Using VASP, LDA+SOC calculations were carried out for 9 elemental crystals. The table holds their calculated density and volume per atom.

```
crystal	density (g/cm³)	volume per atom (Å³)
Se (Pm-3m)	6.2	21.2
Ag (Pm-3m)	9.7	18.5
Cr (bcc)	8.0	10.8
Tc (fcc)	11.6	13.8
Nd (bcc)	7.6	31.5
Sn (bcc)	7.7	25.7
Ba (fcc)	4.1	56.0
Ta (fcc)	16.9	17.8
Sc (fcc)	3.3	22.5
```

The volume per atom mostly fell as the density rose across the table. Nd (density 7.6 g/cm³, volume per atom 31.5 Å³) and Sc (density 3.3 g/cm³, volume per atom 22.5 Å³) did not fit: the crystal with the higher density had the larger volume per atom. Although its volume per atom was larger, Nd had the higher density of the two. This followed from its higher mean atomic mass (144 u for Nd, 45 u for Sc), since density is mean atomic mass over volume per atom. Ba had the largest volume per atom, at 56.0 Å³, and Cr the smallest, at 10.8 Å³.